### Table of mean nearest-neighbour distance, density and formation energy for crystals that contain antimony

Here we collect calculated mean nearest-neighbour distance, density and formation energy for 17 crystals that contain antimony. The calculations used r2SCAN and were run in VASP 6.6.1. The mean atomic mass is included for reference. It is fixed by the formula, not computed.

| crystal | structure | mean nearest-neighbour distance (Å) | density (g/cm³) | formation energy (eV/atom) | mean atomic mass (u) |
|---|---|---|---|---|---|
| Y2Sc2AlInSb6 | P2/m | 2.9823 | 5.8 | -0.70 | 95.0 |
| Sb4Se3 | R-3m | 2.8601 | 5.8 | -0.18 | 103.4 |
| V3Sb2 | R-3m | 2.6537 | 7.4 | -0.21 | 79.3 |
| MnGeSb2TeSe4 | Cm | 2.6261 | 5.6 | -0.30 | 90.5 |
| CdSbS2Br | C2/m | 2.6045 | 5.0 | -0.68 | 75.6 |
| Al2InSb2As | P3m1 | 2.6018 | 4.6 | -0.30 | 81.2 |
| AlIn4SbAs4 | Cm | 2.5894 | 5.3 | -0.39 | 90.8 |
| Nb2Cd3Sb3P | R3m | 2.5593 | 6.3 | 0.11 | 102.1 |
| Ga2SbAs | P-4m2 | 2.5295 | 5.4 | -0.31 | 84.0 |
| Ga4SbAs3 | P3m1 | 2.4803 | 5.3 | -0.36 | 78.2 |
| Ga4SbAs3 | Cmc2_1 | 2.4787 | 5.4 | -0.36 | 78.2 |
| Ga5Sb2P3 | R3m | 2.4278 | 4.8 | -0.32 | 68.5 |
| AlBSb2 | P3m1 | 2.4140 | 4.9 | 0.24 | 70.3 |
| Ga2Sb3AsN4 | Imm2 | 2.0802 | 6.0 | 0.15 | 63.6 |
| MgBiSbO6 | P4_2nm | 2.0117 | 7.0 | -1.72 | 50.1 |
| B5SbAsP3 | R3m | 1.9989 | 4.3 | -0.14 | 34.4 |
| Na6SbAsO8 | P23 | 1.9905 | 3.3 | -1.79 | 28.9 |

The mean nearest-neighbour distance and the mean atomic mass tend to go together in this table: a larger mean nearest-neighbour distance usually comes with a higher mean atomic mass. The trend does not hold for V3Sb2 and Nb2Cd3Sb3P. The mean nearest-neighbour distance is 2.6537 Å for V3Sb2 and 2.5593 Å for Nb2Cd3Sb3P, while the mean atomic mass is 79.3 u and 102.1 u respectively, so the mean atomic mass of V3Sb2 is lower.

These results do not establish that every crystal listed can be made. Some exist only as computed structures.